Calculated mean nearest-neighbour distance, minimum direct gap and density of crystals of three elements

The table gives mean nearest-neighbour distance, minimum direct gap and density for 11 crystals of three elements, calculated with r2SCAN+SOC in the unnamed code.

```json
[
  {"crystal": "K3VO4", "structure": "I-42m", "mean nearest-neighbour distance (Å)": 2.066, "minimum direct gap (eV)": 4.20, "density (g/cm³)": 2.398},
  {"crystal": "Si2SnO6", "structure": "C222", "mean nearest-neighbour distance (Å)": 1.645, "minimum direct gap (eV)": 4.01, "density (g/cm³)": 3.101},
  {"crystal": "Mg2TeSe", "structure": "R3m", "mean nearest-neighbour distance (Å)": 2.634, "minimum direct gap (eV)": 2.12, "density (g/cm³)": 3.545},
  {"crystal": "YB3O6", "structure": "Ibam", "mean nearest-neighbour distance (Å)": 1.475, "minimum direct gap (eV)": 5.87, "density (g/cm³)": 3.686},
  {"crystal": "Sr2TiO4", "structure": "I4/mmm", "mean nearest-neighbour distance (Å)": 2.109, "minimum direct gap (eV)": 2.58, "density (g/cm³)": 5.010},
  {"crystal": "ZnHgS2", "structure": "P6_3mc", "mean nearest-neighbour distance (Å)": 2.385, "minimum direct gap (eV)": 0.82, "density (g/cm³)": 6.097},
  {"crystal": "GaCuO2", "structure": "R-3m", "mean nearest-neighbour distance (Å)": 1.884, "minimum direct gap (eV)": 2.14, "density (g/cm³)": 6.303},
  {"crystal": "InCuO2", "structure": "R-3m", "mean nearest-neighbour distance (Å)": 1.917, "minimum direct gap (eV)": 1.14, "density (g/cm³)": 6.389},
  {"crystal": "Cd2SnO4", "structure": "Pbam", "mean nearest-neighbour distance (Å)": 2.128, "minimum direct gap (eV)": 1.15, "density (g/cm³)": 7.623},
  {"crystal": "AlBiO3", "structure": "cubic perovskite", "mean nearest-neighbour distance (Å)": 2.036, "minimum direct gap (eV)": 1.90, "density (g/cm³)": 8.866},
  {"crystal": "ZnWN2", "structure": "P6_3/mmc", "mean nearest-neighbour distance (Å)": 2.135, "minimum direct gap (eV)": 1.77, "density (g/cm³)": 11.717}
]
```

- Of the crystals listed, ZnWN2 has the highest density (11.717 g/cm³). The lowest belongs to K3VO4 (2.398 g/cm³).
- Crystals with a higher density mostly have a smaller minimum direct gap.
- AlBiO3 goes against this. Its density is higher than that of ZnHgS2 (8.866 g/cm³ against 6.097 g/cm³), yet its minimum direct gap is larger (1.90 eV against 0.82 eV).
- YB3O6 and Si2SnO6 give one more counter-example. With the higher density of the two, 3.686 g/cm³ against 3.101 g/cm³, YB3O6 still has the larger minimum direct gap: 5.87 eV against 4.01 eV.